Here you find 7 point defects in crystals that contain tantalum with their change in volume per atom and distance to the site's neighbours, all calculated with PET-OMat-S using UPET.

```
crystal   crystal structure                                           defect  change in volume (%)  mean distance to neighbours (Å)
Ta2Si                  Ibam  6.25% Nb, −1% biaxial strain in the (100) plane                 0.076                           3.0056
TaNb                 P4/nmm                                         12.5% Hf                 1.153                           2.9275
TaNbSb2                Imm2                                            20% W                -0.793                           2.7847
Ta3Nb2C5               R-3m                                           25% Hf                 0.828                           2.2908
TaN                 WC type                                         12.5% Nb                 0.155                           2.2519
TiTaC2                 Pmmn                        W-doped, cell of 32 atoms                 0.090                           2.2026
Ta2O5                  Cmmm                                             2% N                 0.095                           2.0078
```

Change in volume per atom does not follow distance to the site's neighbours here in any way I can make out.